### Fermi velocities of crystals that contain gold

The Fermi velocities of 15 crystals that contain gold were calculated with WC in FLEUR and are listed below. The geometries used here come from a relaxation with PBEsol. No calculation is needed for the mean atomic mass, which follows from the formula.

```
crystal            mean atomic mass (u)  mean Fermi velocity (×10⁵ m/s)
Li2GaAu (F-43m)                   70.14                           10.43
Li2InAu (F-43m)                   81.42                           10.63
AlCu2Au (F-43m)                   87.76                           12.23
Mg2CdAu (Heusler)                 89.50                           12.81
Li2TlAu (F-43m)                  103.81                           10.38
Cu2AuSn (F-43m)                  110.69                           10.81
ScAlAu2 (Heusler)                116.47                            7.04
AlAuTe2 (P3m1)                   119.79                            3.32
AuBiSe2 (P3m1)                   140.97                            4.53
InCuAu2 (P3m1)                   143.08                            9.69
AuSn2 (I4/mmm)                   144.80                            9.71
InAgAu2 (P-6m2)                  154.16                           10.38
AgAu2Sn (F-43m)                  155.13                            9.26
ZrAu2 (I4/mmm)                   161.72                            2.50
HfAu2 (I4/mmm)                   190.81                            3.09
```

In most cases, the crystal with the higher Fermi velocity has the lower mean atomic mass. This does not hold for InAgAu2 and ScAlAu2. The Fermi velocity of InAgAu2, 10.38 ×10⁵ m/s, exceeds the 7.04 ×10⁵ m/s of ScAlAu2, but the mean atomic mass of InAgAu2 is higher: 154.16 u against 116.47 u. Mean Fermi velocity: 10.91 ×10⁵ m/s for the 3 crystals that contain copper, 7.84 ×10⁵ m/s for the rest.